Table of surface energy and mean nearest-neighbour distance for films with (11-20) faces

This report covers 9 films with (11-20) faces. Their surface energy and mean nearest-neighbour distance were obtained from SevenNet-l3i5 calculations carried out with SevenNet 0.13.0.

| crystal | crystal structure | film | surface energy (J/m²) | mean nearest-neighbour distance (Å) |
|---|---|---|---|---|
| CrMoCN(11-20) | P3m1 | 5.6 Å | 1.93 | 1.948 |
| BN(11-20) | wurtzite | 5.1 Å | 1.90 | 1.468 |
| ScGaO3(11-20) | R-3 | 7.8 Å | 1.21 | 1.947 |
| ZnAlInO4(11-20) | R3m | 6.6 Å | 1.00 | 1.919 |
| MgZn3O4(11-20) | P3m1 | 8.1 Å | 1.00 | 1.947 |
| AlP(11-20) | wurtzite | 15.5 Å | 0.82 | 2.360 |
| In2AsP(11-20) | R3m | 8.5 Å | 0.49 | 2.597 |
| GaIn4As5(11-20) | R3m | 4.2 Å | 0.37 | 2.591 |
| GaIn2Te2Se(11-20) | P3m1 | 6.3 Å | 0.19 | 2.775 |

If you compare two crystals from the table, the one with the larger mean nearest-neighbour distance usually has the lower surface energy. An example that breaks the trend is CrMoCN(11-20), which has a larger mean nearest-neighbour distance than ZnAlInO4(11-20) (1.948 Å and 1.919 Å) but a surface energy that is higher (1.93 J/m² and 1.00 J/m²). CrMoCN(11-20) and MgZn3O4(11-20) have almost the same mean nearest-neighbour distance, 1.948 Å and 1.947 Å, but their surface energy differs clearly, 1.93 J/m² against 1.00 J/m².